# Table of work function, density of states near the Fermi level and surface energy for films that contain titanium

Here we compare 6 films that contain titanium. We calculate their work function, density of states near the Fermi level and surface energy with r2SCAN+SOC, using the unnamed plane-wave code.

| crystal | crystal structure | film | work function (eV) | DOS within 0.2 eV of the Fermi level (states/eV per atom) | surface energy (J/m²) |
|---|---|---|---|---|---|
| Ti3Sn(10-11) | P6_3/mmc | 6.9 Å | 3.487 | 1.33 | 1.979 |
| TiMo(010) | Cmmm | 11.7 Å | 4.683 | 1.11 | 2.340 |
| TiMo8(100) | I4/mmm | 9.4 Å | 4.101 | 0.75 | 3.636 |
| HfTi4N4(001) | I4/m | 6.3 Å | 2.587 | 0.37 | 1.584 |
| Hf2TiCN2(001) | I4/mmm | 6.9 Å | 2.183 | 0.29 | 1.207 |
| TiRu2Si(110) | Heusler | 14.7 Å | 4.336 | 0.28 | 2.693 |

Where the work function is larger, the surface energy tends to be higher too. The tendency fails for TiMo(010) against TiMo8(100): the work function of TiMo(010) is larger (4.683 eV versus 4.101 eV), and still its surface energy is lower (2.340 J/m² versus 3.636 J/m²). Of all entries, TiMo8(100) shows the highest surface energy (3.636 J/m²), while Hf2TiCN2(001) shows the lowest surface energy (1.207 J/m²).